The values in this table are gap between filled and empty levels, maximum atomic spin moment and defect formation energy for 9 copper interstitials in crystals that contain oxygen, calculated in the unnamed code at the PBEsol level.

```
crystal    crystal structure                                                                      defect  gap between filled and empty levels (eV)  max. spin moment of an atom (μB)  defect formation energy (eV)
CaMo2PbO8                I-4                                           Cu interstitial, cell of 25 atoms                                       0.0                             0.147                         3.132
YNbO4                   P2/c                                           Cu interstitial, cell of 25 atoms                                       0.0                             0.235                         3.992
Sc2TiSiO7                 Cm                                           Cu interstitial, cell of 34 atoms                                       0.0                             0.278                         3.299
AgMo2BiO8                I-4                                           Cu interstitial, cell of 25 atoms                                       0.0                             0.114                         2.365
NbVO5                     Cc                                           Cu interstitial, cell of 29 atoms                                       0.1                             0.417                         0.756
SiO2                      C2                                           Cu interstitial, cell of 37 atoms                                       0.2                             0.251                         3.894
LaOF                    R-3m                                           Cu interstitial, cell of 25 atoms                                       0.2                             0.207                         4.241
AlPO4                    I-4  Cu interstitial, −1.5% biaxial strain in the (001) plane, cell of 49 atoms                                       0.3                             0.211                         4.106
K2O             antifluorite                                           Cu interstitial, cell of 49 atoms                                       0.7                             0.130                         2.882
```

The largest maximum atomic spin moment in the table belongs to the Cu interstitial in NbVO5 (0.417 μB), and the smallest to the Cu interstitial in AgMo2BiO8 (0.114 μB). The maximum atomic spin moment does not say much about the gap between filled and empty levels here. The two do not follow any clear pattern. The defect energies are for neutral defects, with atoms exchanged with the pure elements.